**Table: change in volume per atom and distance to the site's neighbours of aluminium-doped crystals**

Here are change in volume per atom and distance to the site's neighbours for 9 aluminium-doped crystals. None of these are measured. They were calculated with PET-OMat-S in UPET.

| crystal | crystal structure | defect | change in volume (%) | mean distance to neighbours (Å) |
|---|---|---|---|---|
| Ga2S3 | Cc | Al-doped, cell of 40 atoms | -0.1 | 2.285 |
| HfZn2SnO6 | R3 | Al-doped, cell of 40 atoms | -1.2 | 1.887 |
| MgZn2CdO4 | Pm | Al-doped, cell of 32 atoms | -0.7 | 1.807 |
| Mg4ZnO5 | I4/m | Al-doped, cell of 40 atoms | 0.6 | 1.993 |
| CoNi3Si8 | Pm-3m | Al-doped, cell of 24 atoms | 4.3 | 2.519 |
| SiO2 | P6_322 | Al-doped, cell of 36 atoms | 1.6 | 1.747 |
| SiC | wurtzite | Al-doped, cell of 36 atoms | 1.1 | 1.997 |
| MnGa2Se4 | I-4 | Al-doped, cell of 35 atoms | -0.6 | 2.448 |
| MgZnO2 | Amm2 | Al-doped, cell of 24 atoms | 1.0 | 1.979 |

Al-doped CoNi3Si8 has the largest change in volume per atom, at 4.3 %. Al-doped HfZn2SnO6 has the smallest, at -1.2 %. Sorting by change in volume per atom gives no clear order in distance to the site's neighbours. The two look unrelated in this set. Group the crystals. 3 of them contain silicon, with a mean change in volume per atom of 2.3 %. The others give a mean of -0.2 %.